### Mean nearest-neighbour distance and band gap in crystals that contain yttrium

Below are mean nearest-neighbour distance and band gap for 11 crystals that contain yttrium. All values come from PBEsol calculations run in the unnamed code.

| crystal | mean nearest-neighbour distance (Å) | band gap (eV) |
|---|---|---|
| YTaO4 (Imm2) | 1.9384 | 4.42 |
| YScO3 (Cm) | 2.0927 | 3.77 |
| YCN (C2/m) | 1.6862 | 0.29 |
| YPt2Si2 (I4/mmm) | 2.5302 | 0.00 |
| Y2BiO2 (I4/mmm) | 2.4710 | 0.00 |
| La2Y2O (P4/mmm) | 2.6453 | 0.00 |
| LaY2TiO6 (P3m1) | 2.2165 | 0.00 |
| CeYCu2Se4 (C2/m) | 2.4884 | 0.00 |
| Th3Y (Cu3Au type) | 3.5093 | 0.00 |
| YCd2Si2 (P-3m1) | 2.6826 | 0.00 |
| YAl4 (Imma) | 2.7684 | 0.00 |

Th3Y has the largest mean nearest-neighbour distance in the table (3.5093 Å), and YCN has the smallest mean nearest-neighbour distance (1.6862 Å). In general, the mean nearest-neighbour distance decreases as the band gap increases, though not in every case. Compare YTaO4 and YCN. With 4.42 eV, the band gap of YTaO4 is larger than the 0.29 eV of YCN, yet its mean nearest-neighbour distance, 1.9384 Å, is larger than 1.6862 Å. Band gaps calculated with PBEsol are usually smaller than measured ones.